## Results for crystals of two elements: band gaps

For 6 crystals of two elements, the band gaps were calculated with DD-r2SCANH in the unnamed code. The results are given below. The crystal structures were relaxed with r2SCAN before these calculations. Unlike the other columns, the mean atomic mass follows from the formula alone.

<table>
<tr><th>crystal</th><th>band gap (eV)</th><th>mean atomic mass (u)</th></tr>
<tr><td>ZnTe (wurtzite)</td><td>2.58</td><td>96</td></tr>
<tr><td>ZnSe (wurtzite)</td><td>2.89</td><td>72</td></tr>
<tr><td>TiO2 (I4_1/amd)</td><td>3.94</td><td>27</td></tr>
<tr><td>ZnS (wurtzite)</td><td>4.03</td><td>49</td></tr>
<tr><td>SnO2 (P3_221)</td><td>4.82</td><td>50</td></tr>
<tr><td>SiO2 (P3_221)</td><td>10.52</td><td>20</td></tr>
</table>

There is an inverse tendency: where the band gap is larger, the mean atomic mass is usually lower. The tendency does not hold for SnO2 and TiO2. Although SnO2 has a larger band gap (4.82 eV against 3.94 eV), its mean atomic mass is higher (50 u against 27 u). For ZnS 4.03 eV, ZnSe 2.89 eV, ZnTe 2.58 eV, where only one element changes down a group, each step gives a smaller value of band gap.